Maximum zone-centre phonon frequency without LO shift and bulk modulus across crystals of space group Amm2

The following table gives maximum zone-centre phonon frequency without LO shift and bulk modulus for 10 crystals of space group Amm2. The values were obtained from PET-MAD-S 1.6 calculations performed with UPET. The mean atomic mass is not a calculated result but follows directly from the chemical formula.

```
crystal     max. phonon at Γ, no LO shift (cm⁻¹)  bulk modulus (GPa)  mean atomic mass (u)
Ta2Nb3N5                                  746.92                 268                    71
V2W5N7                                    607.90                 332                    80
W2MoSiC2                                  605.93                 267                    86
NbAlRu                                    504.15                 183                    74
TiNbSi4                                   458.64                 140                    42
TiAl4Mo                                   369.45                 119                    42
MgCd2HgS4                                 327.52                  58                    72
Y4Al4SiGe3                                316.36                  82                    59
Ta2Si3Ge                                  303.66                 153                    86
Mg3Cu5                                    294.34                  83                    49
```

As a rule, though not without exception, the crystals with a higher maximum zone-centre phonon frequency without LO shift also show a higher bulk modulus. The tendency does not hold for TiAl4Mo and Ta2Si3Ge. Although TiAl4Mo has a higher maximum zone-centre phonon frequency without LO shift (369.45 cm⁻¹, against 303.66 cm⁻¹ for Ta2Si3Ge), its bulk modulus of 119 GPa is lower than the 153 GPa of Ta2Si3Ge.

In terms of maximum zone-centre phonon frequency without LO shift, Ta2Nb3N5 (746.92 cm⁻¹) and Mg3Cu5 (294.34 cm⁻¹) mark the two ends of the range. Separating the table into the 3 crystals that contain niobium and the rest gives mean values of maximum zone-centre phonon frequency without LO shift of 569.90 cm⁻¹ and 403.59 cm⁻¹, respectively.